## Calculated work function and mean nearest-neighbour distance for films with (11-20) faces that contain boron

For 15 films with (11-20) faces that contain boron, the work function and mean nearest-neighbour distance were calculated with PBEsol using VASP 6.6.1, and the results are given below.

| crystal | crystal structure | film | work function (eV) | mean nearest-neighbour distance (Å) |
|---|---|---|---|---|
| B3PN2(11-20) | P3m1 | 4.1 Å | 5.277 | 1.56 |
| CrB2(11-20) | P6/mmm | 5.9 Å | 5.621 | 1.86 |
| Cr3W2B10(11-20) | – | 7 Å, W at the surface | 5.178 | 1.86 |
| AlB2(11-20) | P6/mmm | 12.0 Å | 4.766 | 1.92 |
| YB2(11-20) | P6/mmm | 6.5 Å | 2.841 | 1.94 |
| Mg2Sc3B10(11-20) | – | 8 Å, Mg at the surface | 4.449 | 1.94 |
| TaB2(11-20) | P6/mmm | 9.3 Å | 4.816 | 1.98 |
| ScB2(11-20) | P6/mmm | 10.9 Å | 3.746 | 1.98 |
| Lu2ScB6(11-20) | – | 10 Å, Sc at the surface | 3.755 | 2.01 |
| Y2HfB6(11-20) | – | 10 Å, Hf at the surface | 4.246 | 2.04 |
| B5SbAs4(11-20) | R3m | 5.2 Å | 5.429 | 2.06 |
| B3SbAs2(11-20) | P3m1 | 5.2 Å | 5.322 | 2.07 |
| Zr5Be3Ga2B5(11-20) | – | 8 Å, Ga at the surface | 4.495 | 2.11 |
| GaBSb2(11-20) | R3m | 6.0 Å | 4.073 | 2.24 |
| AlGaBSb3(11-20) | P3m1 | 6.2 Å | 4.463 | 2.38 |

- The work function ranges from 2.841 eV for YB2(11-20) to 5.621 eV for CrB2(11-20).
- For these crystals, knowing the mean nearest-neighbour distance says little about the work function.
- A similar mean nearest-neighbour distance does not mean a similar work function here: Y2HfB6(11-20) and B5SbAs4(11-20) have 2.04 Å and 2.06 Å, but 4.246 eV and 5.429 eV.